Listed below are 8 bismuth vacancies with their maximum shift of a host atom, outward shift of the neighbours and maximum gap near the Fermi level, all calculated with r2SCAN in VASP.

<table>
<tr><th>crystal</th><th>crystal structure</th><th>defect</th><th>max. shift of a host atom (Å)</th><th>mean outward shift of neighbours (Å)</th><th>max. gap near the Fermi level (eV)</th></tr>
<tr><td>SrBi2O6</td><td>P-31m</td><td>Bi vacancy, cell of 26 atoms</td><td>0.922</td><td>0.0</td><td>0.892</td></tr>
<tr><td>Bi2SeO2</td><td>I4/mmm</td><td>Bi vacancy, cell of 24 atoms</td><td>0.177</td><td>0.2</td><td>1.564</td></tr>
<tr><td>PbBi2Se4</td><td>–</td><td>Bi vacancy, sheet, cell of 27 atoms</td><td>1.048</td><td>0.3</td><td>1.224</td></tr>
<tr><td>CdBiS2Br</td><td>C2/m</td><td>Bi vacancy, cell of 29 atoms</td><td>0.751</td><td>0.1</td><td>1.754</td></tr>
<tr><td>BiSbSe3</td><td>–</td><td>Bi vacancy, sheet, cell of 34 atoms</td><td>0.292</td><td>0.1</td><td>1.074</td></tr>
<tr><td>Na3BiO4</td><td>P2/c</td><td>Bi vacancy, cell of 31 atoms</td><td>0.310</td><td>0.2</td><td>0.503</td></tr>
<tr><td>ScAl2BiO6</td><td>R3</td><td>Bi vacancy, cell of 39 atoms</td><td>0.203</td><td>0.1</td><td>3.966</td></tr>
<tr><td>CuBiSeO</td><td>P4/nmm</td><td>Bi vacancy, cell of 31 atoms</td><td>0.195</td><td>0.2</td><td>0.682</td></tr>
</table>

- Values of maximum shift of a host atom range from 0.177 Å for the Bi vacancy in Bi2SeO2 up to 1.048 Å for the Bi vacancy in PbBi2Se4.
- Sorted by outward shift of the neighbours, the crystals fall in no recognizable order of maximum shift of a host atom.
- Splitting the table, the 5 crystals that contain oxygen average 0.361 Å in maximum shift of a host atom, while the others average 0.697 Å.